The table holds calculated entropy at 298 K, Debye temperature and longitudinal speed of sound of 7 crystals of space group R-3m that contain nitrogen. Method: PET-OMAD-S. Program: UPET.

| crystal | entropy at 298 K (J/(K·mol of atoms)) | elastic Debye temperature (K) | longitudinal speed of sound (km/s) |
|---|---|---|---|
| Ba2BrN | 44.3 | 194.59 | 3.4 |
| Sr2BrN | 36.0 | 285.54 | 4.3 |
| Sr2NCl | 32.9 | 318.26 | 4.7 |
| Ca2BrN | 28.9 | 397.06 | 5.5 |
| YScIn2N4 | 21.7 | 512.09 | 6.5 |
| ScGaIn2N4 | 21.7 | 533.23 | 6.6 |
| InAlN2 | 17.4 | 666.10 | 7.4 |

Crystals with a higher entropy at 298 K mostly have a lower longitudinal speed of sound. Ba2BrN has the highest entropy at 298 K in the table, 44.3 J/(K·mol of atoms). The lowest entropy at 298 K belongs to InAlN2, with 17.4 J/(K·mol of atoms). The mean entropy at 298 K is 20.3 J/(K·mol of atoms) for the 3 crystals that contain indium. It is 35.5 J/(K·mol of atoms) for the rest.